Results for crystals that contain aluminium: density and volume per atom

Calculations with PBEsol in VASP 6.6.1 provided the density and volume per atom of the 15 crystals that contain aluminium collected in the following table. Unlike the other quantities, the mean atomic mass is determined by the formula alone and was not calculated.

| crystal | structure | density (g/cm³) | mean atomic mass (u) | volume per atom (Å³) |
|---|---|---|---|---|
| ScAl | Cmcm | 3.04 | 35.97 | 19.7 |
| Sc3Al | P4/mmm | 3.21 | 40.46 | 20.9 |
| MgAl2Ge2 | P-3m1 | 3.76 | 44.71 | 19.7 |
| Al7InAs8 | F-43m | 3.98 | 56.44 | 23.5 |
| Al2SbP3 | P1 | 4.00 | 44.77 | 18.6 |
| Ti3Al | P-6m2 | 4.27 | 42.65 | 16.6 |
| BaAlGeH | P3m1 | 4.74 | 59.49 | 20.8 |
| Al3Ni2 | P-3m1 | 4.88 | 39.67 | 13.5 |
| AlGaO3 | R32 | 5.26 | 28.94 | 9.1 |
| Ga3AlN4 | Pm | 5.44 | 36.52 | 11.1 |
| YAlNi | P-62m | 5.49 | 58.19 | 17.6 |
| Al6InTlB2BiN9 | P1 | 5.93 | 41.89 | 11.7 |
| AlNi | Cmmm | 6.06 | 42.84 | 11.7 |
| AlIn3N4 | Cm | 6.29 | 53.43 | 14.1 |
| AlNi2 | P-3m1 | 7.14 | 48.12 | 11.2 |

The table shows a tendency for the density to decrease as the volume per atom increases, such that crystals with a larger volume per atom mostly have a lower density. AlIn3N4 and AlGaO3 do not follow the tendency. The volume per atom is 14.1 Å³ for AlIn3N4 and 9.1 Å³ for AlGaO3, so larger for AlIn3N4, while the density of AlIn3N4 (6.29 g/cm³) is higher than that of AlGaO3 (5.26 g/cm³). Although AlIn3N4 has the larger volume per atom, it is the denser of the two, because its atoms are heavier on average: 53.43 u against 28.94 u for AlGaO3. Since density equals the mean atomic mass divided by the volume per atom, this difference in mass accounts for the result. The largest volume per atom in the table belongs to Al7InAs8, with 23.5 Å³. The smallest volume per atom is that of AlGaO3, with 9.1 Å³. The 3 crystals that contain nitrogen have a mean volume per atom of 12.3 Å³, while the remaining crystals have a mean of 16.9 Å³. The crystals Ga3AlN4 and AlNi2 are almost equal in volume per atom (11.1 Å³ and 11.2 Å³) but distinctly different in density (5.44 g/cm³ and 7.14 g/cm³).